Calculated minimum direct gap, electron affinity and ionisation energy for films with (100) faces that contain oxygen

The table below lists the minimum direct gap, electron affinity and ionisation energy of 7 films with (100) faces that contain oxygen, all calculated with PBEsol+D3(BJ) in GPAW. The structures we used were relaxed beforehand with a different method, PBE.

```
crystal       crystal structure                   film  minimum direct gap (eV)  electron affinity (eV)  ionisation energy (eV)
SiO2(100)                     –  8 Å, O at the surface                     4.57                   4.080                    8.65
GeO2(100)                rutile                  4.5 Å                     2.56                   6.121                    8.61
SiGeO4(100)                Cmmm                 12.3 Å                     2.36                   5.636                    7.99
Rb2SnO2(100)         P2_12_12_1                 11.8 Å                     1.92                   0.901                    2.82
Si2SO3(100)                   –  8 Å, S at the surface                     1.36                   3.770                    4.36
SnO2(100)                  Pbcn                  9.6 Å                     1.12                   6.934                    7.96
Al2CO(100)                 Ima2                  7.9 Å                     0.32                   4.615                    4.85
```

Crystals with a higher ionisation energy mostly also have a larger minimum direct gap. SnO2(100) and Rb2SnO2(100) depart from this pattern. The ionisation energy is higher for SnO2(100) (7.96 eV) than for Rb2SnO2(100) (2.82 eV), yet the minimum direct gap of SnO2(100), at 1.12 eV, is smaller than the 1.92 eV found for Rb2SnO2(100). The largest minimum direct gap we found belongs to SiO2(100), at 4.57 eV. The smallest belongs to Al2CO(100), at 0.32 eV.